## Calculated values: density of states near the Fermi level and mean nearest-neighbour distance of crystals that contain zinc

In the following table, 9 crystals that contain zinc are compared by their density of states near the Fermi level and mean nearest-neighbour distance, as calculated with PBEsol+D3(BJ) in GPAW.

```
crystal,structure,DOS within 0.2 eV of the Fermi level (states/eV per atom),mean nearest-neighbour distance (Å)
ZnSe,rock salt,0.28,2.6013
LiZn,Fd-3m,0.29,2.5722
ZnSnN2,P-6m2,0.24,1.9700
ZnGeAsP,P3m1,0.11,2.3313
LaZn5,P6/mmm,0.37,2.6503
CaZn5,P6/mmm,0.32,2.6150
SrZn5,P6/mmm,0.36,2.6588
ZnSiN2,P-6m2,0.26,1.7995
ZnSnAs2,R3m,0.06,2.4665
```

Across the table, the mean nearest-neighbour distance is usually larger where the density of states near the Fermi level is higher. The tendency does not hold for ZnSiN2 and ZnSnAs2: ZnSiN2 has the higher density of states near the Fermi level of the two, 0.26 states/eV per atom against 0.06 states/eV per atom, but its mean nearest-neighbour distance, 1.7995 Å, is smaller than that of ZnSnAs2, 2.4665 Å.